The densities reported here for 9 crystals that contain hydrogen are calculated values. They were obtained with VASP, using PBEsol. The column for the mean atomic mass contains no calculated results, since this quantity is determined by the formula.

| crystal | structure | mean atomic mass (u) | density (g/cm³) |
|---|---|---|---|
| TlHO4 | F-43m | 44.9 | 7.13 |
| LiHfH5 | P4mm | 27.2 | 6.18 |
| VH | rock salt | 26.0 | 5.80 |
| Sr2OsH6 | Fm-3m | 41.3 | 5.72 |
| BaTeH6 | R-3 | 33.9 | 4.27 |
| GeSnH6 | P1 | 24.7 | 3.12 |
| BaTeH6 | Fm-3m | 33.9 | 2.43 |
| AlBH6 | R-3 | 5.5 | 1.47 |
| KB3H8 | Cmcm | 6.6 | 1.16 |

The density ranges from 1.16 g/cm³ for KB3H8 to 7.13 g/cm³ for TlHO4. Where the mean atomic mass is higher, the density is mostly higher too. One deviation from the trend is found when BaTeH6 (Fm-3m) is compared with VH: with a higher mean atomic mass (33.9 u against 26.0 u), BaTeH6 (Fm-3m) nevertheless has a density that is lower (2.43 g/cm³ against 5.80 g/cm³). BaTeH6 (Fm-3m) is less dense than VH even though its atoms are heavier on average. This follows from the volume per atom, which is 23.2 Å³ for BaTeH6 (Fm-3m) and 7.4 Å³ for VH. Another deviation is observed for Sr2OsH6 and LiHfH5. The higher mean atomic mass is obtained for Sr2OsH6 (41.3 u, against 27.2 u for LiHfH5), but the density of Sr2OsH6, 5.72 g/cm³, is lower than the value of 6.18 g/cm³ obtained for LiHfH5. The greater mean atomic mass of Sr2OsH6 is outweighed by the larger volume per atom, 12.0 Å³ compared with 7.3 Å³ for LiHfH5, so that Sr2OsH6 is the less dense of the two.